The volume per atom and density given here for 13 crystals that contain carbon are calculated values, obtained with r2SCAN in VASP.

```
crystal,structure,volume per atom (Å³),density (g/cm³)
Ta5CN4,R-3m,10.8,14.919
Si4Ge3Sn2C,Cm,21.2,4.547
TiTa5C6,C2/m,11.0,12.889
Ti2Mo2CN,Imm2,12.6,6.864
TaGeSnC,Pmm2,19.5,8.163
ZrHf5C6,C2/m,12.5,11.646
Zr4CrC2N3,I4/mmm,12.0,6.660
Na2PtC2,P-3m1,18.0,4.885
Sc3C2Br,P-3m1,15.9,4.163
Si3GeC2,P3m1,13.1,3.836
Zr3HfGe2C2,Cmm2,21.0,6.147
ThNi2B2C,I4/mmm,11.4,9.260
NbV3W2C3,R3,11.9,10.068
```

Crystals with a larger volume per atom tend to have a lower density. The tendency is not followed by Zr3HfGe2C2 and Si3GeC2. Although the volume per atom of Zr3HfGe2C2 is larger (21.0 Å³ against 13.1 Å³), its density is higher than that of Si3GeC2 (6.147 g/cm³ against 3.836 g/cm³). The atoms of Zr3HfGe2C2 are heavier on average than those of Si3GeC2 (78 u against 30 u). This accounts for the greater density of Zr3HfGe2C2, even though its volume per atom is larger. The 3 crystals that contain tantalum have a mean density of 11.990 g/cm³, against 6.808 g/cm³ for the remaining ones.

The ability to make all of these crystals is not demonstrated by such calculations, and some of them are known only on paper.